### Crystals of space group C2 and their calculated net spin moment per atom and band gap on the k-point mesh

These 15 crystals of space group C2 are listed with their net spin moment per atom and band gap on the k-point mesh, which we calculated with r2SCAN in VASP. Structure relaxation was done first, with PBE+U, and the values here build on those structures. Zero stands for any gap under 0.1 eV. Mean atomic mass is read off the composition, so it is not a result of the runs.

```
crystal	net moment per atom (μB)	gap on the k-point mesh (eV)	mean atomic mass (u)
BaCrAlO4	0.43	0.35	40
MnGa2As3O12	0.22	1.07	34
CaV2F10	0.00	0.90	26
Ca7CoPb2O12	0.14	1.32	43
Li6V2PdF18	0.07	0.74	22
Li5Mn5Fe2O12	0.17	0.00	26
SrYCo4O7	0.00	0.00	40
Sr3V2ReO9	0.00	0.00	46
Mn2SnPb2O8	0.31	0.79	59
Mn11ZnO16	0.18	0.96	33
Rb2V4CrO13	0.10	0.50	32
SrFePO5	0.21	1.50	32
SrMnGaF7	0.00	2.90	35
SrFe3Ge4O12	0.20	0.00	37
K2MnB4O9	0.19	1.04	20
```

Knowing the net spin moment per atom here tells you little about the band gap on the k-point mesh.